Ionisation energy, mean nearest-neighbour distance and minimum direct gap of films that contain caesium

Below you'll find the ionisation energy, mean nearest-neighbour distance and minimum direct gap of 7 films that contain caesium. Everything was calculated in SIESTA 5.4.2 at the PBE level.

```
crystal         crystal structure                    film  ionisation energy (eV)  mean nearest-neighbour distance (Å)  minimum direct gap (eV)
Cs2SiF6(110)                Fm-3m                   6.3 Å                    7.49                                2.023                     6.98
CsNaCl2(11-20)               R-3m                   4.4 Å                    5.55                                2.847                     5.03
CsCl(001)               rock salt                  14.2 Å                    5.56                                3.483                     4.89
CsI(001)                rock salt                   7.8 Å                    5.20                                3.809                     4.32
Cs2O(11-20)                     –  8 Å, Cs at the surface                    1.35                                2.645                     0.99
CsKO(11-20)                     –   8 Å, K at the surface                    1.15                                2.513                     0.88
CsRbO(11-20)                    –  8 Å, Rb at the surface                    1.08                                2.588                     0.77
```

The range of minimum direct gap runs from 0.77 eV for CsRbO(11-20) up to 6.98 eV for Cs2SiF6(110). Roughly speaking, crystals with a larger minimum direct gap tend to have a higher ionisation energy too. CsNaCl2(11-20) and CsCl(001) don't follow the trend. The minimum direct gap of CsNaCl2(11-20) is 5.03 eV, that of CsCl(001) 4.89 eV, yet CsNaCl2(11-20) has the lower ionisation energy: 5.55 eV against 5.56 eV.